### Calculated refractive index and longitudinal speed of sound for crystals that contain aluminium

I ran PBE calculations in VASP for 15 crystals that contain aluminium, and the table gives the resulting refractive index and longitudinal speed of sound.

```
crystal,structure,long-wavelength refractive index,longitudinal speed of sound (km/s)
Al2Ga3AsP4,Imm2,3.17,6.2
Al4As3P,Cm,3.03,6.2
Al5As3P2,R3m,2.99,6.5
Al2AsP,P-4m2,2.97,6.7
Al2AsP,Pm,2.97,6.6
Sc3Al2GaN6,C2/m,2.88,9.1
Al8AsP7,Cm,2.88,7.6
AlAuO2,R-3m,2.86,5.4
AlGaCu2O4,P-3m1,2.38,6.7
Al3BiO6,R3,2.18,6.8
Sc2AlInO6,R3,2.11,7.7
CsAlS2,Fd-3m,1.96,4.4
Cs2Al2SO3,R-3m,1.84,5.3
NaAlO2,R-3m,1.72,8.6
AlPO4,I-4,1.46,4.9
```

I could not see any clear link between the refractive index and the longitudinal speed of sound in these results. Al2Ga3AsP4 had the highest refractive index in the table (3.17), and AlPO4 had the lowest refractive index (1.46). The 6 crystals that contain arsenic had a mean refractive index of 3.00, against 2.15 for the rest. Similar refractive index did not mean similar longitudinal speed of sound here: Al8AsP7 and AlAuO2 had 2.88 and 2.86, but 7.6 km/s and 5.4 km/s.